# Maximum shift of a host atom and outward shift of the neighbours across zinc vacancies in crystals that contain sulfur

The table below lists 14 zinc vacancies in crystals that contain sulfur with their maximum shift of a host atom and outward shift of the neighbours, all calculated with Stillinger-Weber in LAMMPS.

```
crystal      crystal structure                                               defect  max. shift of a host atom (Å)  mean outward shift of neighbours (Å)
Zn5Cd5Te8S2                 Cm           Zn vacancy (site 5 of 5), cell of 39 atoms                          0.481                                 −0.39
Zn3TeSeS                  P3m1          Zn vacancy (next to 4 Te), cell of 35 atoms                          0.452                                 −0.37
Zn2Cd3TeS4               I-4m2                         Zn vacancy, cell of 29 atoms                          0.423                                 −0.30
Zn3CdHgS5                  R3m           Zn vacancy (site 2 of 3), cell of 29 atoms                          0.345                                 −0.33
Zn2SeS                      Cm           Zn vacancy (site 1 of 6), cell of 35 atoms                          0.343                                 −0.21
Zn2CdS3                   P3m1           Zn vacancy (site 1 of 2), cell of 23 atoms                          0.336                                 −0.32
ZnS                   wurtzite                         Zn vacancy, cell of 35 atoms                          0.328                                 −0.32
Zn5TeSeS3                 Imm2           Zn vacancy (site 2 of 5), cell of 29 atoms                          0.315                                 −0.28
Zn2Cd2TeS3                Pmm2  Zn vacancy (next to 2 S and 2 Te), cell of 31 atoms                          0.312                                 −0.10
Zn6TeSeS4                 P3m1           Zn vacancy (site 4 of 6), cell of 35 atoms                          0.282                                 −0.18
Zn6SeS5                     Cm           Zn vacancy (site 4 of 6), cell of 23 atoms                          0.279                                 −0.10
Zn2Cd2SeS3                P3m1  Zn vacancy (next to 3 S and 1 Se), cell of 31 atoms                          0.193                                  0.13
Zn4TeSeS2                   Pm           Zn vacancy (site 2 of 4), cell of 31 atoms                          0.158                                  0.03
Zn7HgTe2S6                P3m1           Zn vacancy (site 1 of 7), cell of 47 atoms                          0.148                                  0.10
```

There is a tendency for the maximum shift of a host atom to be smaller where the outward shift of the neighbours is larger. The Zn vacancy in Zn2SeS and the Zn vacancy in ZnS go against this: the outward shift of the neighbours of the Zn vacancy in Zn2SeS is larger (−0.21 Å against −0.32 Å), yet its maximum shift of a host atom is larger (0.343 Å against 0.328 Å).